We start from 12 films that contain silicon. For each of them the table gives the mean nearest-neighbour distance, density of states near the Fermi level and surface energy, calculated at the PBEsol level with GPAW 26.7.0.

| crystal | crystal structure | film | mean nearest-neighbour distance (Å) | DOS within 0.2 eV of the Fermi level (states/eV per atom) | surface energy (J/m²) |
|---|---|---|---|---|---|
| Si2Ge2SnC(010) | Imm2 | 3.8 Å | 2.28 | 0.41 | 0.80 |
| Ba2SiGe(010) | Amm2 | 10.0 Å | 2.90 | 0.75 | 0.82 |
| MoSiC2(10-10) | P6_3mc | 8.0 Å | 1.89 | 0.40 | 1.80 |
| Co2NiSi6(11-20) | P-3m1 | 7.5 Å | 2.29 | 0.53 | 1.84 |
| CeCu2Si2(100) | I4/mmm | 8.1 Å | 2.48 | 2.37 | 1.86 |
| CoCuSi2(010) | Pmc2_1 | 17.0 Å | 2.29 | 0.43 | 1.88 |
| TaSiC2(11-20) | P6_3mc | 4.8 Å | 1.88 | 0.31 | 2.01 |
| HfSi2(100) | Cmcm | 3.7 Å | 2.46 | 0.80 | 2.16 |
| VWSi2Ge2(110) | P4/mmm | 9.1 Å | 2.54 | 0.82 | 2.20 |
| FeCo2Si(110) | Heusler | 7.8 Å | 2.36 | 0.62 | 2.20 |
| VMo2Si5Ge(010) | Cm | 9.0 Å | 2.54 | 0.63 | 2.27 |
| HfSi(001) | Pnma | 7.8 Å | 2.54 | 0.79 | 2.58 |

In most cases, the crystal with the higher density of states near the Fermi level also has the larger mean nearest-neighbour distance. CeCu2Si2(100) and Ba2SiGe(010) go against this. The density of states near the Fermi level is higher for CeCu2Si2(100) (2.37 states/eV per atom) than for Ba2SiGe(010) (0.75 states/eV per atom), whereas the mean nearest-neighbour distance of CeCu2Si2(100), 2.48 Å, is smaller than that of Ba2SiGe(010), 2.90 Å. The mean nearest-neighbour distance ranges from 1.88 Å for TaSiC2(11-20) to 2.90 Å for Ba2SiGe(010).